Data set: crystals of space group I-4m2 that contain oxygen and their mean nearest-neighbour distance, elastic constant C33 and density

Below are 17 crystals of space group I-4m2 that contain oxygen. Their mean nearest-neighbour distance, elastic constant C33 and density were computed at the SevenNet-l3i5 level with SevenNet.

```
crystal	mean nearest-neighbour distance (Å)	C33 (GPa)	density (g/cm³)
TiSi2SnO8	1.710	420.58	4.6
LuTaSi2O8	1.724	473.70	6.8
ZrNbSi2O8	1.724	463.31	4.6
LuNbSi2O8	1.725	456.89	5.6
YTaSi2O8	1.732	453.90	5.5
LuNbSiGeO8	1.774	415.30	5.9
ZrHfSiGeO8	1.776	437.51	6.0
TiSiSn2O8	1.794	324.07	5.2
LuNbGe2O8	1.831	414.48	6.2
LaTi2TaO8	1.899	331.36	5.6
TiVO4	1.940	161.50	3.9
HfGeO4	1.951	240.80	6.9
NbAlO4	1.951	212.25	4.3
TiIrO4	1.975	191.49	6.9
TaVO4	2.004	144.68	6.4
ErTaO4	2.024	206.10	7.7
Li2LuInO4	2.197	69.90	6.6
```

Compare any two crystals in the table. In most cases, the one with the larger mean nearest-neighbour distance has the lower elastic constant C33. An exception to the trend: LuNbSi2O8 has a larger mean nearest-neighbour distance than TiSi2SnO8 (1.725 Å against 1.710 Å), but a higher elastic constant C33 (456.89 GPa against 420.58 GPa). Of all the crystals, LuTaSi2O8 has the highest elastic constant C33, with 473.70 GPa. At the other end stands Li2LuInO4, with 69.90 GPa.